**The density and mean nearest-neighbour distance of elemental crystals**

Below are the density and mean nearest-neighbour distance of 10 elemental crystals. All values come from calculations with LDA in CP2K.

| crystal | density (g/cm³) | mean nearest-neighbour distance (Å) |
|---|---|---|
| C (Ia-3) | 3.681 | 1.4451 |
| C (P4_32_12) | 3.653 | 1.5563 |
| Si (P4_32_12) | 2.665 | 2.3425 |
| Co (bcc) | 9.476 | 2.3761 |
| Ge (C2/m) | 5.303 | 2.4047 |
| As (R-3m) | 6.082 | 2.5211 |
| Ti (P6/mmm) | 4.988 | 2.6416 |
| Se (Pmma) | 6.093 | 2.6739 |
| Ag (bcc) | 10.923 | 2.7721 |
| In (fcc) | 7.665 | 3.2765 |

There is a general trend in the table. When the mean nearest-neighbour distance is larger, the density is in most cases higher as well. An exception can be seen in Ti and Co. With a mean nearest-neighbour distance of 2.6416 Å against 2.3761 Å, Ti has the larger mean nearest-neighbour distance, and still its density is lower: 4.988 g/cm³ against 9.476 g/cm³ for Co.